# The elastic constant C11 and minimum optical phonon frequency of crystals that contain copper, calculated

Calculated values of elastic constant C11 and minimum optical phonon frequency follow for 8 crystals that contain copper. Method: EAM. Program: LAMMPS.

| crystal | C11 (GPa) | min. optical phonon at Γ (cm⁻¹) |
|---|---|---|
| CoCu2 (fluorite) | 110 | 181.36 |
| AlCu8 (I4/mmm) | 233 | 135.90 |
| Al2Cu3Ag (P3m1) | 164 | 43.11 |
| CoNiCuMo (I-4m2) | 111 | 139.36 |
| Al2Cu2Au3Pd2 (P3m1) | 144 | 31.36 |
| AlCuAg (half-Heusler) | 119 | 171.44 |
| Cu3Pd (Cu3Au type) | 141 | 140.04 |
| Fe8Ni3Cu (P-3m1) | 234 | 26.81 |

Of the crystals listed, Fe8Ni3Cu has the highest elastic constant C11 (234 GPa). The lowest belongs to CoCu2 (110 GPa). A higher minimum optical phonon frequency tends to go with a lower elastic constant C11, though not in every case. One exception: AlCu8 has a higher minimum optical phonon frequency than Al2Cu2Au3Pd2, 135.90 cm⁻¹ against 31.36 cm⁻¹, but a higher elastic constant C11, 233 GPa against 144 GPa.